### A table of density of states near the Fermi level, work function and maximum atomic spin moment for films that contain palladium

We start with 13 films that contain palladium. Their density of states near the Fermi level, work function and maximum atomic spin moment were calculated with PBE in SIESTA 5.4.2, and the table shows the results. The structures themselves come from an earlier relaxation with PBEsol, not from the method used for the properties.

| crystal | crystal structure | film | DOS within 0.2 eV of the Fermi level (states/eV per atom) | work function (eV) | max. spin moment of an atom (μB) |
|---|---|---|---|---|---|
| Ni3Pd(110) | – | 8 Å, Pd at the surface | 1.70 | 5.0 | 0.757 |
| Ni5Pd(100) | – | 8 Å, Ni at the surface | 1.67 | 4.1 | 0.807 |
| CoNi2Pd2(110) | I4mm | 7.4 Å | 1.44 | 4.6 | 2.012 |
| NiCuPd2(110) | – | 8 Å, Cu at the surface | 1.38 | 4.7 | 0.799 |
| Co2NiPd(110) | Pmmm | 4.2 Å | 1.21 | 4.9 | 1.865 |
| CoNiPd(110) | I4mm | 7.3 Å | 1.20 | 4.6 | 2.016 |
| Fe3Pd(110) | Fm-3m | 6.2 Å | 0.98 | 4.5 | 3.026 |
| Co3Pd(110) | Pmmm | 8.3 Å | 0.97 | 4.8 | 1.847 |
| FePd(11-20) | R-3m | 4.0 Å | 0.95 | 4.3 | 3.116 |
| MnCoNiPd(110) | Pmm2 | 6.3 Å | 0.89 | 4.5 | 3.961 |
| Mn2Ni3Pd(100) | – | 8 Å, Mn at the surface | 0.86 | 3.3 | 4.012 |
| Fe2PdPt(110) | Pmmm | 6.5 Å | 0.81 | 4.8 | 3.090 |
| Fe2CoPd(110) | P4/mmm | 5.7 Å | 0.64 | 4.5 | 3.086 |

The density of states near the Fermi level is highest for Ni3Pd(110) (1.70 states/eV per atom) and lowest for Fe2CoPd(110) (0.64 states/eV per atom). If you sort the table by maximum atomic spin moment, you will find that a larger maximum atomic spin moment generally means a lower density of states near the Fermi level.

MnCoNiPd(110) and Fe2CoPd(110) are an example that does not fit. Although the maximum atomic spin moment of MnCoNiPd(110) is larger (3.961 μB, versus 3.086 μB for Fe2CoPd(110)), its density of states near the Fermi level is higher (0.89 states/eV per atom, versus 0.64 states/eV per atom). Comparing CoNi2Pd2(110) with Co3Pd(110) gives another counterexample. The maximum atomic spin moment of CoNi2Pd2(110), at 2.012 μB, is larger than the 1.847 μB of Co3Pd(110), whereas its density of states near the Fermi level, at 1.44 states/eV per atom, is higher than the 0.97 states/eV per atom found for Co3Pd(110). The 8 crystals that contain nickel have a mean density of states near the Fermi level of 1.29 states/eV per atom, while the rest average 0.87 states/eV per atom.